For 11 crystals with the zinc-blende structure, the elastic constant C11, elastic constant C12 and mean nearest-neighbour distance were calculated with PET-OMat-S, using UPET 0.3.1, and are listed below.

```
crystal  C11 (GPa)  C12 (GPa)  mean nearest-neighbour distance (Å)
SiC            384        124                                1.895
WC             280        249                                2.036
CuF             64         68                                2.101
CuSe            77         68                                2.378
MgSe            58         39                                2.598
CdSe            57         38                                2.688
GaSb            74         31                                2.691
InGe            33         43                                2.708
SiPb            66         27                                2.728
GePb            55         21                                2.793
InSb            50         31                                2.873
```

Ordering the crystals by elastic constant C12 shows that the mean nearest-neighbour distance is generally smaller where the elastic constant C12 is higher. InGe and CdSe depart from this tendency. The elastic constant C12 of InGe is higher (43 GPa against 38 GPa), but its mean nearest-neighbour distance is larger (2.708 Å against 2.688 Å).